Calculated formation energy, volume per atom and density of states near the Fermi level of 10 crystals that contain platinum (revPBE, SIESTA).

```
crystal,structure,formation energy (eV/atom),volume per atom (Å³),DOS within 0.2 eV of the Fermi level (states/eV per atom)
PdPt3Si3Ge,Pm,-0.56,16.006,0.3
TiPdPt2Si4,Pm,-0.54,15.686,0.6
Ni2AuPtSi4,Pm,-0.27,14.604,0.4
Ni2Pt2Si3Ge,Pm,-0.46,14.501,0.3
Ni2PdPtSi4,Pm,-0.47,14.029,0.3
CuPt,R-3m,-0.17,14.251,0.4
Pt2Si,I4/mmm,-0.64,16.079,0.3
PdPt2RuSi4,Pm,-0.62,15.127,0.4
Al2Pt,antifluorite,-0.85,17.943,0.4
NiPt,R-3m,-0.07,13.831,1.5
```

- Of all entries, Al2Pt has the largest volume per atom and NiPt the smallest volume per atom, at 17.943 Å³ and 13.831 Å³.
- As the volume per atom rises, the formation energy mostly falls.
- Ni2AuPtSi4 is an exception: its volume per atom is larger than that of Ni2PdPtSi4 (14.604 Å³ against 14.029 Å³), yet its formation energy is higher (-0.27 eV/atom against -0.47 eV/atom).
- For the 4 crystals that contain nickel, the volume per atom averages 14.241 Å³. The remaining crystals average 15.849 Å³.